Below are the Young's modulus and elastic constant C33 of 16 crystals that contain nitrogen, as calculated using SevenNet-l3i5 in SevenNet 0.13.0. Unlike the other columns, the mean atomic mass is fixed by the formula and not calculated.

| crystal | Young's modulus (GPa) | mean atomic mass (u) | C33 (GPa) |
|---|---|---|---|
| ScAl2Ga2N5 (R3m) | 177 | 30.84 | 349.3 |
| Ti6NO (P-31c) | 170 | 39.65 | 249.8 |
| Ta4Ru2C3N3 (P-62m) | 226 | 83.67 | 496.3 |
| Sc2InN3 (I4/mmm) | 272 | 41.13 | 302.9 |
| TaMoN2 (P-3m1) | 213 | 76.23 | 468.9 |
| VW2N3 (R32) | 325 | 76.77 | 664.8 |
| HfVN2 (P4/mmm) | 230 | 64.36 | 528.7 |
| Y2Sc3AlN6 (P3m1) | 264 | 35.31 | 364.9 |
| MnCu3N (P4/mmm) | 122 | 51.92 | 422.7 |
| MnNi3N (P4/mmm) | 140 | 49.00 | 201.8 |
| Sn3N4 (P31c) | 111 | 58.88 | 170.3 |
| ZrHf4CN4 (R3m) | 334 | 87.32 | 393.8 |
| Ge3N4 (P6_3/m) | 190 | 39.13 | 359.2 |
| Zr2HfN3 (I4/mmm) | 316 | 67.16 | 445.4 |
| ZrCr3N4 (R-3m) | 202 | 37.91 | 279.3 |
| Al3InP2N2 (R3m) | 82 | 35.72 | 185.8 |

The elastic constant C33 ranges from 170.3 GPa for Sn3N4 to 664.8 GPa for VW2N3. A higher elastic constant C33 tends to go with a higher Young's modulus, although not in every case. Compare HfVN2 with ZrHf4CN4: elastic constant C33 528.7 GPa against 393.8 GPa, Young's modulus 230 GPa against 334 GPa. Here the higher elastic constant C33 comes with a lower Young's modulus, contrary to the tendency.

Whether each of these crystals can actually be prepared is not shown by such calculations, and some of them are purely hypothetical.